We start from a table of 7 films with (100) faces. For each one it gives the work function, density of states near the Fermi level and surface energy, as calculated with PBEsol in VASP.

```json
[
  {"crystal": "K2Au3(100)", "crystal structure": "Immm", "film": "9.7 Å", "work function (eV)": 2.99, "DOS within 0.2 eV of the Fermi level (states/eV per atom)": 0.170, "surface energy (J/m²)": 0.44},
  {"crystal": "Lu2Pd2Pb(100)", "crystal structure": "P4/mbm", "film": "11.5 Å", "work function (eV)": 3.31, "DOS within 0.2 eV of the Fermi level (states/eV per atom)": 0.511, "surface energy (J/m²)": 1.30},
  {"crystal": "MnAlGe(100)", "crystal structure": "P4/nmm", "film": "5.8 Å", "work function (eV)": 4.64, "DOS within 0.2 eV of the Fermi level (states/eV per atom)": 0.795, "surface energy (J/m²)": 1.71},
  {"crystal": "TiGe2(100)", "crystal structure": "Fddd", "film": "6.3 Å", "work function (eV)": 4.07, "DOS within 0.2 eV of the Fermi level (states/eV per atom)": 0.861, "surface energy (J/m²)": 1.82},
  {"crystal": "Ni7RuSi4(100)", "crystal structure": "C2/m", "film": "5.1 Å", "work function (eV)": 4.44, "DOS within 0.2 eV of the Fermi level (states/eV per atom)": 0.947, "surface energy (J/m²)": 2.33},
  {"crystal": "Mn2Sb(100)", "crystal structure": "P4/nmm", "film": "5.8 Å", "work function (eV)": 4.19, "DOS within 0.2 eV of the Fermi level (states/eV per atom)": 0.949, "surface energy (J/m²)": 1.47},
  {"crystal": "VMnAs(100)", "crystal structure": "P4/nmm", "film": "3.6 Å", "work function (eV)": 4.07, "DOS within 0.2 eV of the Fermi level (states/eV per atom)": 1.025, "surface energy (J/m²)": 1.65}
]
```

As a rule, the work function and the surface energy rise together here, although the rule need not hold for every pair. A case that runs against it is Mn2Sb(100), whose work function of 4.19 eV exceeds the 4.07 eV of TiGe2(100), while its surface energy of 1.47 J/m² is lower than the value for TiGe2(100), 1.82 J/m².